## Table of surface energy and mean nearest-neighbour distance: films that contain nitrogen

This table holds calculated surface energy and mean nearest-neighbour distance for 9 films that contain nitrogen. The method is MACE-MPA-0, and the program is MACE 0.3.16.

```
crystal           crystal structure    film  surface energy (J/m²)  mean nearest-neighbour distance (Å)
Ti4C3N(11-20)                  R-3m   6.0 Å                   3.24                                 2.02
Ti3CN2(001)                    Immm   4.5 Å                   3.00                                 2.09
Zr2Hf2CN3(11-20)              P-3m1   7.9 Å                   2.45                                 2.20
Ti2CrN3(10-10)                P-3m1  10.4 Å                   2.44                                 1.98
WMoN(11-20)                     R3m   5.7 Å                   2.22                                 2.06
Si2N2O(010)                  Cmc2_1   8.3 Å                   1.96                                 1.65
MgGeN2(11-20)                  P3m1  16.0 Å                   1.19                                 1.88
GeSnN2(010)                    Ima2  11.7 Å                   0.72                                 1.95
AlBN2(11-20)                   P3m1   5.7 Å                  -0.31                                 1.58
```

By and large, the crystals with the larger mean nearest-neighbour distance are also those with the higher surface energy. Zr2Hf2CN3(11-20) and Ti4C3N(11-20) break the pattern. The mean nearest-neighbour distance of Zr2Hf2CN3(11-20) is larger (2.20 Å against 2.02 Å), but its surface energy is lower (2.45 J/m² against 3.24 J/m²). A further exception is GeSnN2(010) against Si2N2O(010): its mean nearest-neighbour distance is larger (1.95 Å against 1.65 Å), but its surface energy is lower (0.72 J/m² against 1.96 J/m²). The highest surface energy belongs to Ti4C3N(11-20) (3.24 J/m²), the lowest to AlBN2(11-20) (-0.31 J/m²). For the 3 crystals that contain carbon, the mean surface energy comes to 2.90 J/m². The remaining crystals give 1.37 J/m².